Below are density, lattice parameter a and density of states near the Fermi level of 14 crystals with the Heusler structure, all computed with PW91 using VASP 6.6.1.

```
crystal	density (g/cm³)	a (Å)	DOS within 0.2 eV of the Fermi level (states/eV per atom)
VOs2Si	14.180	5.9929	0.581
AlCu2Pt	10.693	6.0082	0.327
LiGa2Ir	9.882	6.1054	0.420
LiGa2Pt	9.559	6.1908	0.231
VCo2Sn	8.744	6.0221	1.083
RbTl2Bi	8.184	8.2947	0.181
AlCu2Ru	8.099	5.9367	0.625
KTl2Bi	8.024	8.1619	0.133
LiGa2Ru	7.339	6.0728	0.428
VCo2Si	7.168	5.6717	1.068
VFe2Si	7.112	5.6264	0.975
VMn2Si	6.899	5.6657	0.718
ZrAlCu2	6.659	6.2547	0.324
LiMg2Ag	3.650	6.6751	0.344
```

Of all entries, VCo2Sn has the highest density of states near the Fermi level, at 1.083 states/eV per atom, and KTl2Bi the lowest, at 0.133 states/eV per atom. A larger lattice parameter a mostly goes with a lower density of states near the Fermi level. This does not hold for VCo2Sn and AlCu2Ru. Although VCo2Sn has the larger lattice parameter a (6.0221 Å against 5.9367 Å), its density of states near the Fermi level of 1.083 states/eV per atom is higher than the 0.625 states/eV per atom of AlCu2Ru. The densities are probably slightly too low, as PW91 usually gives volumes slightly larger than measured.